Crystals that contain silicon: bulk modulus, maximum zone-centre phonon frequency without LO shift and Young's modulus

The table below lists the bulk modulus, maximum zone-centre phonon frequency without LO shift and Young's modulus of 12 crystals that contain silicon. All values were calculated with MACE-MPA-0 in MACE 0.3.16.

```
crystal     structure  bulk modulus (GPa)  max. phonon at Γ, no LO shift (cm⁻¹)  Young's modulus (GPa)
Cd2SiGeO6          R3               152.0                                698.82                 146.25
TiTaVSi6           P2               197.3                                408.59                 336.19
ZrTiSi2        Pmn2_1               146.6                                367.16                 233.25
Si3SnO8            P1                31.3                               1112.11                  40.35
TiTaSi3Ge          C2               182.8                                364.55                 298.52
VCo4Si10       I4/mmm               156.2                                377.37                 172.70
Co3NiSi3Ge         R3               217.9                                386.36                 255.33
VCo2NiSi2      Pmn2_1               194.9                                388.47                 179.74
V4Fe7RhSi4      P-43m               298.0                                387.93                 280.42
Hf4WSi5          R-3m               118.0                                325.16                 121.58
Nb2SiAs      P6_3/mmc               151.7                                358.98                 200.06
GdAg3Si2       P6/mmm                82.9                                259.79                  83.12
```

For V4Fe7RhSi4, the bulk modulus is highest in the table, at 298.0 GPa. For Si3SnO8, it is lowest, at 31.3 GPa. A higher bulk modulus mostly goes with a higher Young's modulus in this table, but not in every case. An exception to this tendency is formed by VCo4Si10 and ZrTiSi2. The bulk modulus of VCo4Si10 is higher (156.2 GPa against 146.6 GPa), yet its Young's modulus (172.70 GPa) is lower than that of ZrTiSi2 (233.25 GPa). Another exception is seen when Co3NiSi3Ge is compared with TiTaSi3Ge. Although the bulk modulus of Co3NiSi3Ge is higher (217.9 GPa versus 182.8 GPa), the Young's modulus of Co3NiSi3Ge is lower, with 255.33 GPa against 298.52 GPa. The bulk modulus of TiTaVSi6 (197.3 GPa) is close to that of VCo2NiSi2 (194.9 GPa). Their Young's modulus, however, differs clearly, with 336.19 GPa for TiTaVSi6 against 179.74 GPa for VCo2NiSi2.